### The volume per atom, formation energy and density of crystals that contain selenium

Using MACE 0.3.16 and MACE-MPA-0+D3(BJ), we calculated the volume per atom, formation energy and density for 16 crystals that contain selenium, and the table shows the results. The mean atomic mass is not a calculated result. It follows directly from each crystal's formula.

```
crystal	volume per atom (Å³)	formation energy (eV/atom)	mean atomic mass (u)	density (g/cm³)
Mg3Cd3Te5Se (Cm)	33.012	-0.63	94	4.7
In4Te2SeS (P3m1)	32.103	-0.38	103	5.3
Tl8TeSe4S3 (P3m1)	30.951	-0.13	136	7.3
Mg5Te3Se2 (Cm)	29.935	-0.98	66	3.7
BiSb3Te3Se3 (Cm)	29.423	-0.25	119	6.7
In8Se5S3 (P3m1)	29.057	-0.53	88	5.0
Mg4TeSe3 (Cm)	27.665	-1.13	58	3.5
Ga3InTeSe3 (P3m1)	27.020	-0.49	86	5.3
Ga2In2Se3S (P3m1)	26.725	-0.55	80	5.0
In2CuAgSe4 (I-4)	26.045	-0.40	90	5.7
Ga4TeSe2S (P3m1)	25.029	-0.53	75	4.9
ZnHg2SeS2 (P3m1)	24.876	-0.35	102	6.8
Zn3BeCd4Se8 (Pm)	24.819	-0.60	80	5.4
WMo2Se6 (Cm)	20.267	-0.66	94	7.7
Mo4Te2SeS5 (Cm)	19.970	-0.74	73	6.1
Bi2SeO2 (I4/mmm)	18.471	-1.20	106	9.5
```

No crystal in the table exceeds the density of Bi2SeO2, at 9.5 g/cm³, and none falls below that of Mg4TeSe3, at 3.5 g/cm³. Crystals with a higher density tend to have a higher mean atomic mass as well, though not in every case.

Not every crystal fits. Mo4Te2SeS5 has a density of 6.1 g/cm³ and Mg3Cd3Te5Se one of 4.7 g/cm³, so the density of Mo4Te2SeS5 is higher. Yet the mean atomic mass of Mo4Te2SeS5 is lower: 73 u against 94 u. The heavier atoms of Mg3Cd3Te5Se would, on their own, make it denser than Mo4Te2SeS5. What turns this around is the volume per atom, 33.012 Å³ for Mg3Cd3Te5Se and 19.970 Å³ for Mo4Te2SeS5. Density is mean atomic mass divided by that volume, so Mg3Cd3Te5Se ends up the less dense of the two. Averaged over the 3 crystals that contain magnesium, the density is 4.0 g/cm³. Averaged over all the others, it is 6.2 g/cm³.